### Table of electron affinity, ionisation energy and band gap for films that contain mercury

For 8 films that contain mercury, we calculated the electron affinity, ionisation energy and band gap with HSE06, using VASP 6.6.1. The results are collected in the table below. We used structures that had previously been relaxed with r2SCAN.

\begin{tabular}{lrrrrr}
\hline
crystal & crystal structure & film & electron affinity (eV) & ionisation energy (eV) & band gap (eV) \\
\hline
ZnHgSe2(11-20) & R3m & 4.1 Å & 3.7 & 6.19 & 2.5 \\
Cd2HgTe2Se(11-20) & P3m1 & 4.5 Å & 3.5 & 5.86 & 2.4 \\
ZnHgTeSe(11-20) & P3m1 & 6.4 Å & 3.6 & 5.89 & 2.2 \\
CdHg4S5(100) & Imm2 & 6.2 Å & 4.3 & 6.19 & 1.9 \\
Hg5TeSe4(100) & I-4m2 & 4.4 Å & 3.9 & 5.66 & 1.7 \\
HgCdTe2(11-20) & R3m & 7.0 Å & 3.8 & 5.53 & 1.7 \\
Zn2CdHg3Te6(010) & Cm & 20.1 Å & 4.1 & 5.42 & 1.3 \\
GaHgSbTe(11-20) & R3m & 6.6 Å & 4.4 & 5.26 & 0.9 \\
\hline
\end{tabular}

The 4 crystals that contain selenium have a mean ionisation energy of 5.90 eV, compared with 5.60 eV for the rest. As a rule, though not a strict one, the ionisation energy increases along with the band gap. One departure concerns Cd2HgTe2Se(11-20) and CdHg4S5(100). With 2.4 eV, Cd2HgTe2Se(11-20) has a larger band gap than CdHg4S5(100) with 1.9 eV, but its ionisation energy is lower: 5.86 eV compared with 6.19 eV.